The lattice parameter b, mean nearest-neighbour distance and lattice parameter c of 8 crystals of space group Aem2 were computed with PBEsol in SIESTA. The table collects the results.

```
crystal      b (Å)  mean nearest-neighbour distance (Å)    c (Å)
GaCd2AuO4    6.823                                 2.01  10.2094
GaCd2AgO4    6.850                                 2.00  10.1576
Ga2HgS4      7.575                                 2.32  10.4886
GaCuTeS      7.986                                 2.38  11.3398
In2CuAgSe4   8.391                                 2.48  12.0301
CdGeAs2      8.411                                 2.49  11.6141
Hg4Te2SeS    8.911                                 2.67  12.6191
MgZnCdHgTe4  9.077                                 2.72  12.7592
```

MgZnCdHgTe4 has the largest mean nearest-neighbour distance, at 2.72 Å, and GaCd2AgO4 the smallest, at 2.00 Å. Crystals with a larger mean nearest-neighbour distance mostly have a larger lattice parameter c as well. For CdGeAs2 and In2CuAgSe4 the order is not as expected. CdGeAs2 has a larger mean nearest-neighbour distance (2.49 Å against 2.48 Å) and a smaller lattice parameter c (11.6141 Å against 12.0301 Å).